**Crystals that contain aluminium: transverse speed of sound and longitudinal speed of sound**

For 15 crystals that contain aluminium, the transverse speed of sound and longitudinal speed of sound were calculated with PET-OMat-S in UPET 0.3.1, and the results are collected in the table.

| crystal | structure | transverse speed of sound (km/s) | longitudinal speed of sound (km/s) |
|---|---|---|---|
| Al5GaSb3P3 | Cm | 2.94 | 5.3 |
| Al4SbAs2P | Cmmm | 2.70 | 5.2 |
| Ti3AlCu2 | P4/mmm | 2.80 | 5.6 |
| AlCo2Ir | Immm | 2.73 | 5.2 |
| Al2Ga2Sb3P | Cmm2 | 2.64 | 4.6 |
| CeAl3NiPd | P6_3/mmc | 3.22 | 5.6 |
| TiMn6Al3As3 | P-6m2 | 3.82 | 6.4 |
| AlGaIn4As3P3 | Cm | 2.58 | 4.6 |
| Sc2AlGaN4 | I-4 | 3.98 | 7.8 |
| Li2MnAlO4 | Pmn2_1 | 3.71 | 6.7 |
| Al6Ni2PtRh3 | P4mm | 2.92 | 5.7 |
| AlIn4As4P | Imm2 | 2.42 | 4.3 |
| InAlN2 | P3m1 | 3.72 | 6.8 |
| AlB3Sb4 | Amm2 | 2.99 | 5.1 |
| AlIn2Sb2As | P3m1 | 2.09 | 3.8 |

Among these crystals, the transverse speed of sound is highest for Sc2AlGaN4 and lowest for AlIn2Sb2As, at 3.98 km/s and 2.09 km/s respectively. Crystals with a higher longitudinal speed of sound tend to have a higher transverse speed of sound as well. The trend does not hold everywhere. Compared with AlB3Sb4, Ti3AlCu2 has a higher longitudinal speed of sound (5.6 km/s against 5.1 km/s), but its transverse speed of sound is lower (2.80 km/s against 2.99 km/s).